Listed below are the formation energy and effective electron mass of 14 crystals of four elements, as calculated with PBEsol in GPAW 26.7.0. Mean atomic masses are derived from the formulas and do not come from the calculations.

```
crystal       structure  formation energy (eV/atom)  mean atomic mass (u)  electron mass (mₑ)
BaSrCd4P4          C2/m                      −0.609                    80               0.087
Al3InHg2Se8          C2                      −0.616                    88               0.137
SrCaSn2O6         Fm-3m                      −2.230                    46               0.212
Mg4Te2SeS          P3m1                      −1.034                    58               0.212
ZrSnPb2O6            Cm                      −2.014                    72               0.341
Si5Ge2SnC4           R3                       0.282                    38               0.350
Mg2SiSnO6            R3                      −2.453                    29               0.370
Hf2SiSnO8            Pm                      −2.778                    53               0.427
CsAlSiO4           Pnc2                      −2.698                    36               0.444
Hf2SiPbO8         I-4m2                      −2.549                    60               0.584
Zr2HfSnO8         I-42m                      −3.061                    51               0.731
Cs4Pb4BrCl11         Pm                      −1.554                    92               0.758
Ba2GePbF12         C2/m                      −2.909                    49               1.217
Sr2HfTiO6          Pmm2                      −3.286                    50               1.490
```

At the top end of the effective electron mass range stands Sr2HfTiO6 with 1.490 mₑ. The bottom end is BaSrCd4P4 with 0.087 mₑ. On the whole, formation energy and effective electron mass move in opposite directions: where the formation energy is higher, the effective electron mass tends to be smaller. For Cs4Pb4BrCl11 and Hf2SiSnO8 the tendency is reversed: formation energy −1.554 eV/atom against −2.778 eV/atom, effective electron mass 0.758 mₑ against 0.427 mₑ, so Cs4Pb4BrCl11 has the higher formation energy but the larger effective electron mass. Likewise, Si5Ge2SnC4 has a higher formation energy than SrCaSn2O6 (0.282 eV/atom and −2.230 eV/atom, respectively), while its effective electron mass is larger than that of SrCaSn2O6 (0.350 mₑ against 0.212 mₑ). For the crystals that contain hafnium, 4 in number, the mean effective electron mass is 0.808 mₑ. The rest come to 0.413 mₑ.